# A look at band gaps in crystals that contain oxygen

Calculations with PBE, run in GPAW, supplied the band gaps of the 9 crystals that contain oxygen collected in the table below. The structures themselves were not optimized in this step but had already been relaxed with r2SCAN. The mean atomic mass does not come from the calculations at all but simply from the composition in the formula.

| crystal | structure | band gap (eV) | mean atomic mass (u) |
|---|---|---|---|
| TiO2 | P6_222 | 3.28 | 26.6 |
| SiGeO4 | C222_1 | 4.55 | 27.5 |
| HfTi3O8 | P2 | 2.76 | 37.5 |
| Ba2SrTi3O9 | Amm2 | 2.07 | 43.3 |
| Li3AuO | Pm-3m | 0.84 | 46.8 |
| ZrHfGe2O6 | Amm2 | 2.49 | 51.1 |
| LaLu5ScAlO12 | Cm | 3.89 | 63.9 |
| Sr2TaBiO6 | P4/mmm | 0.00 | 66.1 |
| PbO2 | rutile | 0.00 | 79.7 |

There is a general trend linking the two properties. Crystals whose mean atomic mass is higher mostly have a band gap that is smaller. Not every crystal follows suit. Although LaLu5ScAlO12 exceeds Ba2SrTi3O9 in mean atomic mass, with 63.9 u against 43.3 u, its band gap of 3.89 eV is larger than that of Ba2SrTi3O9, which is 2.07 eV.